For each of the 8 point defects in crystals that contain nitrogen below, the substitution energy and change in volume per atom were calculated with PET-MAD-S 1.6, using UPET.

```
crystal	crystal structure	defect	substitution energy (eV)	change in volume (%)
Zr5HfN6	P-1	Pb-doped, cell of 24 atoms	6.3	3.196
TaNbCN	R3m	P-doped, cell of 28 atoms	1.8	3.190
Zr2VN3	P-3m1	C-doped, cell of 24 atoms	1.1	0.650
MoN	P6_3/mmc	C-doped, cell of 32 atoms	0.5	0.554
NbMo2CN2	P3m1	F-doped, cell of 24 atoms	0.1	1.206
YSc5N6	P-3m1	Zr-doped, cell of 36 atoms	-0.1	0.573
ZrTi2N3	I4/mmm	Hf-doped, cell of 30 atoms	-0.2	-0.325
Y2ScInN4	I-4m2	Mg-doped, cell of 32 atoms	-1.4	-0.738
```

There is a broad tendency for the substitution energy and the change in volume per atom to rise together, with some exceptions. C-doped Zr2VN3 does not follow this pattern: its substitution energy is higher than that of F-doped NbMo2CN2 (1.1 eV against 0.1 eV), yet its change in volume per atom is smaller (0.650 % against 1.206 %). Among the 3 crystals that contain zirconium, the substitution energy averages 2.4 eV. Among the remaining crystals it averages 0.2 eV. The substitution energy is highest for Pb-doped Zr5HfN6, at 6.3 eV, and lowest for Mg-doped Y2ScInN4, at -1.4 eV. Defect energies are given for neutral defects, with atoms exchanged with the pure elements.